## The density, transverse speed of sound and elastic constant C44 of crystals of two elements

Below are the density, transverse speed of sound and elastic constant C44 of 7 crystals of two elements. All values come from calculations with PET-MAD-S 1.6 in UPET.

| crystal | density (g/cm³) | transverse speed of sound (km/s) | C44 (GPa) |
|---|---|---|---|
| ReO3 (ReO3 type) | 7.398 | 4.21 | 76.02 |
| ZrGe (rock salt) | 6.670 | 2.24 | 9.54 |
| BaO (rock salt) | 5.987 | 2.62 | 39.72 |
| V4N5 (I4/m) | 5.605 | 5.36 | 162.05 |
| Al5Pt (I4/mcm) | 5.529 | 3.33 | 51.55 |
| AlN (wurtzite) | 3.270 | 6.22 | 117.74 |
| MgO (wurtzite) | 2.838 | 3.94 | 63.28 |

On the whole, the elastic constant C44 and the transverse speed of sound rise together: where the elastic constant C44 is higher, the transverse speed of sound is mostly higher too. The trend does not hold for V4N5 and AlN. Although V4N5 has the higher elastic constant C44, 162.05 GPa compared with 117.74 GPa, its transverse speed of sound of 5.36 km/s is lower than that of AlN, 6.22 km/s. The highest transverse speed of sound belongs to AlN, at 6.22 km/s. The lowest transverse speed of sound belongs to ZrGe, at 2.24 km/s.